Using MACE 0.3.16, the formation energy, elastic constant C44 and volume per atom of 11 crystals that contain oxygen were calculated with MACE-MPA-0. The results are tabulated below.

```
crystal	formation energy (eV/atom)	C44 (GPa)	volume per atom (Å³)
Cd2SeO (P-4m2)	-0.821	16.4	22.20
IrO2 (rutile)	-0.936	99.9	11.11
In2AgAuO4 (P-6m2)	-1.153	19.6	15.57
Zn3CuO4 (P3m1)	-1.301	25.6	12.27
Ti6NO2 (P-31m)	-1.712	101.0	12.25
Y2TeO6 (R-3)	-2.595	35.6	17.66
SiO2 (P3_121)	-2.973	52.3	13.37
YTiO3 (cubic perovskite)	-3.131	62.6	11.85
SrEuTi2O6 (P4/mmm)	-3.295	104.4	12.27
MgHfO3 (R-3)	-3.333	65.5	11.81
Lu2ScAlO6 (P-6m2)	-3.604	104.5	12.31
```

The highest elastic constant C44 in the table is found for Lu2ScAlO6 (104.5 GPa), the lowest for Cd2SeO (16.4 GPa). In general, the formation energy is lower where the elastic constant C44 is higher. Not all crystals follow this pattern. For IrO2, the elastic constant C44 is 99.9 GPa and thus higher than the 35.6 GPa of Y2TeO6, while the formation energy of IrO2 (-0.936 eV/atom) is higher than that of Y2TeO6 (-2.595 eV/atom). Against the tendency as well, a formation energy of -1.712 eV/atom is computed for Ti6NO2, which is higher than the -3.131 eV/atom of YTiO3, although the elastic constant C44 of Ti6NO2 (101.0 GPa) is higher than that of YTiO3 (62.6 GPa). The mean elastic constant C44 is 89.3 GPa for the 3 crystals that contain titanium and 52.4 GPa for all others.